I calculated the distance to the site's neighbours and change in volume per atom of 15 antimony-doped crystals with PBEsol, running VASP, and set out the values in the table below.

\begin{tabular}{lrrrr}
\hline
crystal & crystal structure & defect & mean distance to neighbours (Å) & change in volume (\%) \\
\hline
MgCu4Sn & F-43m & Sb-doped, cell of 24 atoms & 2.9417 & 0.401 \\
Zn2CdHgS4 & R3m & Sb-doped, cell of 32 atoms & 2.6288 & 1.922 \\
MgGeN2 & P3m1 & Sb-doped, +2\% biaxial strain in the (0001) plane, cell of 36 atoms & 1.9382 & 0.655 \\
Si7Ge & R-3m & Sb-doped, +0.8\% biaxial strain in the (0001) plane, cell of 32 atoms & 2.7079 & 1.699 \\
ZrNiP2 & P4/nmm & Sb-doped, cell of 32 atoms & 2.7424 & 2.334 \\
Si3SnC4 & P3m1 & Sb-doped, −1.5\% biaxial strain in the (0001) plane, cell of 32 atoms & 2.0909 & 0.296 \\
BeCu2GeSe4 & I-42m & Sb-doped, cell of 32 atoms & 2.5060 & 1.264 \\
Si11Ge5 & Pm & Sb-doped, cell of 32 atoms & 2.5847 & 1.116 \\
Ga5As4P & R3m & Sb-doped, cell of 30 atoms & 2.5826 & 1.694 \\
InGaZnO4 & R3m & Sb-doped, cell of 28 atoms & 2.1865 & 4.713 \\
Si8Ge3Sn & P3m1 & Sb-doped, cell of 36 atoms & 2.6272 & 1.890 \\
ZnCd2HgSe3S & Pm & Sb-doped, cell of 32 atoms & 2.6855 & 0.794 \\
TaSi2C3 & P3m1 & Sb-doped, cell of 24 atoms & 2.1474 & 1.105 \\
Sn2Pb3Se3S2 & Cm & Sb-doped, cell of 30 atoms & 2.8522 & -0.870 \\
Mg2GeSnO6 & R3 & Sb-doped, cell of 40 atoms & 2.2755 & 4.597 \\
\hline
\end{tabular}

For these crystals, distance to the site's neighbours and change in volume per atom seem to vary independently of one another. The largest change in volume per atom in the table belongs to Sb-doped InGaZnO4 and the smallest to Sb-doped Sn2Pb3Se3S2. I have separated the 3 crystals that contain selenium from the rest. Their mean change in volume per atom is 0.396 %, against 1.869 % for the others.